Bulk modulus, formation energy, longitudinal speed of sound and Debye temperature in crystals that contain tin

For 17 crystals that contain tin, the bulk modulus, formation energy, longitudinal speed of sound and Debye temperature given below were calculated with PET-OMat-S using UPET 0.3.1.

```
crystal	bulk modulus (GPa)	formation energy (eV/atom)	longitudinal speed of sound (km/s)	elastic Debye temperature (K)
Cs3RbAu7Sn2 (R3m)	32.02	-0.39	2.4	121.5
AuPd5Sn6 (P-3m1)	94.22	-0.45	3.6	180.7
InNi2Sn (Heusler)	113.54	-0.06	4.0	218.1
SiGeSn2S8 (C2)	14.98	-0.37	3.3	226.0
Mg6SnAs (Amm2)	37.32	-0.11	4.1	226.1
SiSn (R-3m)	47.72	0.25	4.1	237.7
CdSnAsP (Cc)	48.46	-0.11	4.1	250.0
Al3Cu2Sn (Fmm2)	77.01	-0.04	4.5	293.1
LaRu3Sn2 (P6/mmm)	132.73	-0.16	4.7	296.7
Si6GeSn5 (P31m)	55.19	0.12	4.9	322.5
Si7GeSn4 (Cm)	57.51	0.18	5.1	327.1
GeSn3C2 (Imm2)	81.44	0.65	4.8	333.4
Ga4Co6Ge3Sn (C2)	126.92	-0.17	4.9	345.7
Si3Sn2C3 (Cm)	116.59	0.49	6.6	505.6
ZrSi5SnC5 (P3)	156.15	0.31	7.3	537.6
Si12SnC3 (P3m1)	87.77	0.28	7.4	556.6
Si6SnC7 (R3m)	186.21	-0.03	9.9	903.8
```

Longitudinal speed of sound and formation energy tend to rise together, a higher longitudinal speed of sound mostly going with a higher formation energy. Although the longitudinal speed of sound of Si6SnC7 is higher than that of GeSn3C2 (9.9 km/s against 4.8 km/s), its formation energy is lower (−0.03 eV/atom against 0.65 eV/atom). Averaged over the 5 crystals that contain carbon, the formation energy is 0.34 eV/atom, compared with −0.11 eV/atom for the rest. The highest formation energy, 0.65 eV/atom, belongs to GeSn3C2, the lowest, −0.45 eV/atom, to AuPd5Sn6.